**Calculated electron affinity and mean nearest-neighbour distance of films with (111) faces**

The following table gives electron affinity and mean nearest-neighbour distance for 8 films with (111) faces. These are calculated values, obtained with CP2K at the PBE level.

| crystal | crystal structure | film | electron affinity (eV) | mean nearest-neighbour distance (Å) |
|---|---|---|---|---|
| CaCl2(111) | – | 8 Å, Cl at the surface | 2.4 | 2.90 |
| CaClF(111) | – | 8 Å, F at the surface | 1.6 | 2.80 |
| CaF2(111) | fluorite | 12.6 Å | 1.3 | 2.39 |
| CaICl(111) | – | 8 Å, I at the surface | 3.0 | 3.00 |
| K2PtBr6(111) | Fm-3m | 6.1 Å | 4.7 | 2.71 |
| Cs2TeCl6(111) | Fm-3m | 6.2 Å | 3.5 | 2.83 |
| CaBrCl(111) | – | 8 Å, Br at the surface | 2.8 | 2.94 |
| CeO2(111) | fluorite | 12.5 Å | 4.5 | 2.35 |

The mean nearest-neighbour distance shows no clear dependence on the electron affinity in these results. CaICl(111) shows the largest mean nearest-neighbour distance in the table, at 3.00 Å, whilst CeO2(111) shows the smallest, at 2.35 Å.